### Minimum direct gap and shear modulus of crystals of two elements

The table below lists the minimum direct gap and shear modulus of 14 crystals of two elements, all calculated with LDA in SIESTA.

```
crystal     structure  minimum direct gap (eV)  shear modulus (GPa)
AgI          wurtzite                      1.4                    5
KC               Immm                      3.4                    9
MgBr2            R-3m                      4.3                   13
TiO2            Fd-3m                      3.3                   17
MgCl2            Pnnm                      4.8                   24
BaF2         fluorite                      6.9                   27
Li2Se    antifluorite                      3.5                   29
SiSn         wurtzite                      0.1                   38
Li3As           Fm-3m                      2.6                   40
Si7Sn           I-42m                      0.5                   55
Si7Ge           P-43m                      0.3                   60
RuSi            P2_13                      0.3                  116
ZrO2         fluorite                      3.7                  132
MgO         rock salt                      4.8                  137
```

The minimum direct gap does not follow the shear modulus in any recognisable way here. The shear modulus ranges from 5 GPa for AgI to 137 GPa for MgO. Averaged over the 3 crystals that contain oxygen, the shear modulus is 95 GPa. For the remaining crystals the mean is 38 GPa.